## Density of states near the Fermi level, net spin moment per atom and work function for films with (100) faces that contain iron, as calculated

The following table holds 8 films with (100) faces that contain iron. For each of them the density of states near the Fermi level, net spin moment per atom and work function were calculated with PBEsol, and the program used was SIESTA. The crystal structures used here had been relaxed beforehand with PBE.

| crystal | crystal structure | film | DOS within 0.2 eV of the Fermi level (states/eV per atom) | net moment per atom (μB) | work function (eV) |
|---|---|---|---|---|---|
| AlFe6AsN2(100) | I-42m | 5.2 Å | 0.995 | 1.02 | 4.2 |
| FePt2Mo(100) | – | 9 Å, Fe at the surface | 1.041 | 0.76 | 4.7 |
| MnFeNi2(100) | I-4m2 | 3.6 Å | 1.056 | 2.13 | 3.7 |
| Fe3Ni2(100) | C2/m | 11.6 Å | 1.059 | 1.89 | 4.4 |
| Fe2Ni3(100) | C2/m | 10.8 Å | 1.065 | 1.51 | 4.2 |
| MnFe6(100) | C2/m | 8.9 Å | 1.097 | 2.28 | 3.9 |
| Fe2Ru(100) | Fmmm | 5.7 Å | 1.171 | 1.79 | 3.9 |
| FeNi3(100) | I4/mmm | 3.5 Å | 1.255 | 1.28 | 4.5 |

If we compare two crystals, the one with the larger work function will in most cases have the smaller net spin moment per atom. Fe3Ni2(100) and AlFe6AsN2(100) go against this. Although Fe3Ni2(100) has the larger work function of the two (4.4 eV and 4.2 eV), its net spin moment per atom of 1.89 μB is larger than the 1.02 μB of AlFe6AsN2(100). The net spin moment per atom is largest for MnFe6(100), at 2.28 μB, and smallest for FePt2Mo(100), at 0.76 μB.